## Calculated defect formation energy, gap between filled and empty levels and maximum shift of a host atom for point defects in crystals that contain oxygen

This covers 7 point defects in crystals that contain oxygen. The defect formation energy, gap between filled and empty levels and maximum shift of a host atom in the table were all obtained from PBEsol calculations in the unnamed plane-wave code.

```
crystal	crystal structure	defect	defect formation energy (eV)	gap between filled and empty levels (eV)	max. shift of a host atom (Å)
CaCl2O4	–	O vacancy, sheet, cell of 27 atoms	0.5	2.688	0.60
LaBi2IO4	P4/mmm	I-on-Bi antisite, cell of 32 atoms	2.7	1.660	0.10
Sc3Zn2InO8	Cm	Zn vacancy (site 1 of 2), cell of 27 atoms	5.9	0.000	0.30
BaY2O4	spinel	O vacancy, cell of 27 atoms	6.3	0.803	0.10
LiLa2FeO6	R-3	Fe-on-La antisite, cell of 40 atoms	8.1	0.415	0.50
Ti3GeO8	C2/m	Ge vacancy, cell of 47 atoms	10.2	0.000	0.24
TaAlO4	P2/c	Ta vacancy, cell of 23 atoms	17.4	0.000	0.31
```

Crystals with a higher defect formation energy mostly have a smaller gap between filled and empty levels, though not in every case. The Fe-on-La antisite in LiLa2FeO6 doesn't fit that tendency. Its defect formation energy is higher than that of the Zn vacancy in Sc3Zn2InO8 (8.1 eV against 5.9 eV), yet its gap between filled and empty levels is larger (0.415 eV against 0.000 eV).

These are neutral defects, with energies given for atom exchange with the pure elements.